## Calculated density of states near the Fermi level and mean nearest-neighbour distance for crystals of space group Imma

Calculated with PBE in Quantum ESPRESSO, the density of states near the Fermi level and mean nearest-neighbour distance of 6 crystals of space group Imma are collected in the table below. Unlike the other columns, the mean atomic mass follows directly from the formula.

```
crystal  DOS within 0.2 eV of the Fermi level (states/eV per atom)  mean nearest-neighbour distance (Å)  mean atomic mass (u)
YZnSn                                                          0.6                                 2.98                  91.0
SrAg2                                                          0.4                                 3.00                 101.1
LiCuPt                                                         0.4                                 2.63                  88.5
LiCuAu                                                         0.3                                 2.67                  89.2
BaYO3                                                          1.4                                 2.34                  54.8
TiW                                                            1.2                                 2.70                 115.9
```

Where the mean atomic mass is higher, the mean nearest-neighbour distance is usually larger too. The tendency fails for TiW and YZnSn. Although TiW has the higher mean atomic mass, 115.9 u against 91.0 u, its mean nearest-neighbour distance of 2.70 Å is smaller than the 2.98 Å of YZnSn. SrAg2 has the largest mean nearest-neighbour distance, 3.00 Å, while BaYO3 has the smallest, 2.34 Å.